Crystals of space group P2/c: volume per atom, lattice parameter b, band gap and lattice parameter c

For 6 crystals of space group P2/c we have calculated the volume per atom, lattice parameter b, band gap and lattice parameter c with BLYP, and the runs were done in SIESTA. The results are tabulated below.

```
crystal  volume per atom (Å³)  b (Å)  band gap (eV)  c (Å)
LuTaO4                   13.1  5.850          4.170   5.31
YTaO4                    13.0  5.625          3.933   5.39
ScTaO4                   12.2  5.816          3.864   5.20
LaTaO4                   14.6  5.845          3.792   5.58
HfTiO4                   13.3  5.556          2.730   5.88
ZrTiO4                   13.6  5.577          2.664   5.92
```

The largest volume per atom in the table belongs to LaTaO4 (14.6 Å³), and the smallest to ScTaO4 (12.2 Å³). There is a general tendency in the table for a larger volume per atom to go with a larger lattice parameter c, although it does not hold for every pair. It does not hold for LuTaO4 against YTaO4: volume per atom 13.1 Å³ against 13.0 Å³, but lattice parameter c 5.31 Å against 5.39 Å, so the lattice parameter c of LuTaO4 is smaller. In the series ScTaO4 12.2 Å³, YTaO4 13.0 Å³, LaTaO4 14.6 Å³, only one element is swapped for the next one down its group, and the volume per atom increases at every step. Volumes from BLYP tend to be a little too large, which makes the densities a little too low.